### Densities of states near the Fermi level for a set of crystals of space group P4/mmm

For this part of the work we calculated the densities of states near the Fermi level of 16 crystals of space group P4/mmm, using LDA as implemented in Quantum ESPRESSO 7.5, and the results are collected in the table below. The geometries entering these calculations come from an earlier relaxation with r2SCAN. The mean atomic mass depends only on the formula, so it is not an outcome of the calculations.

```
crystal,mean atomic mass (u),DOS within 0.2 eV of the Fermi level (states/eV per atom)
ZrHfC2,73.4,0.143
Mg2ZnHgO4,47.3,0.103
BaTaPO2,76.3,0.206
Ba2TaAsO6,62.7,0.050
Al4GaCo5,47.2,0.511
VO2F,25.5,0.293
BaSrNb2O6,50.7,0.254
Mg2ZnCuO4,30.2,0.173
Sr2TiIrO6,51.1,0.371
ZrHfB2,72.8,0.581
Ta3Ge5,113.2,0.808
TiAl,37.4,0.940
Ba2TaSbO6,67.3,0.115
Ti5Al4Cu,41.1,0.867
GaSnTe2,110.9,0.551
ZnGa2GeO6,37.3,0.400
```

The density of states near the Fermi level ranges from 0.050 states/eV per atom for Ba2TaAsO6 up to 0.940 states/eV per atom for TiAl. Knowing the mean atomic mass of a crystal in this table tells us little about its density of states near the Fermi level. If we group together the 3 crystals that contain aluminium, their mean density of states near the Fermi level comes to 0.773 states/eV per atom, while the other crystals average 0.311 states/eV per atom.